The table below lists the substitution energy and maximum gap near the Fermi level of 11 point defects in crystals that contain tellurium, all calculated with r2SCAN in GPAW 26.7.0.

| crystal | crystal structure | defect | substitution energy (eV) | max. gap near the Fermi level (eV) |
|---|---|---|---|---|
| SrGa2Te4 | Cccm | Ag-doped, cell of 28 atoms | 4.9 | 0.36 |
| LiAuTe | Fddd | Mg-doped, cell of 24 atoms | -0.7 | 0.61 |
| MgTe | wurtzite | Hg-doped, cell of 36 atoms | 1.7 | 2.42 |
| GaTlTe2 | I4/mcm | Ge-doped, cell of 32 atoms | 1.3 | 0.25 |
| Cd4Te3S | Pmm2 | Cl-doped, cell of 32 atoms | 0.7 | 0.89 |
| Mg5Te3Se2 | R-3m | Hg-doped, cell of 30 atoms | 2.5 | 0.45 |
| Mo3Te4 | R-3 | Cr-doped, cell of 28 atoms | 0.7 | 0.66 |
| ZnTe | zinc blende | Pt-doped, cell of 32 atoms | 2.1 | 1.08 |
| CdTe | P3_121 | Hg-doped, cell of 24 atoms | 0.7 | 0.42 |
| Zn2TeSe | R3m | Sb-doped, cell of 28 atoms | 3.5 | 0.89 |
| GeSnTeS | R3m | Se-doped, cell of 28 atoms | -0.3 | 0.58 |

In this table, the maximum gap near the Fermi level and the substitution energy show no clear relation to each other.

We consider neutral defects only, with energies for atoms exchanged with the pure elements.